Crystals that contain chlorine compared by band gaps

Below you'll find band gaps for 10 crystals that contain chlorine. These are calculated values (PBEsol, run in Quantum ESPRESSO). The mean atomic mass doesn't come out of the calculations at all. It is fixed by the formula.

| crystal | structure | mean atomic mass (u) | band gap (eV) |
|---|---|---|---|
| YBiCl6 | P4/mmm | 63.82 | 2.5 |
| Mg2NCl | R-3m | 24.52 | 2.4 |
| Cs2SnBrCl5 | I4mm | 71.30 | 2.2 |
| NaAgCl2 | P-3m1 | 50.44 | 1.5 |
| RbNiCl3 | P6_3/mmc | 50.10 | 0.8 |
| Ga3ClO4 | P4/mmm | 38.58 | 0.1 |
| KNbNCl | P-6m2 | 45.37 | 0.0 |
| CaNiCl3 | cubic perovskite | 41.02 | 0.0 |
| LiGaPdCl6 | P-31c | 43.98 | 0.0 |
| Cd2AsCl | R3m | 83.80 | 0.0 |

There's no clear trend linking the mean atomic mass to the band gap among these crystals.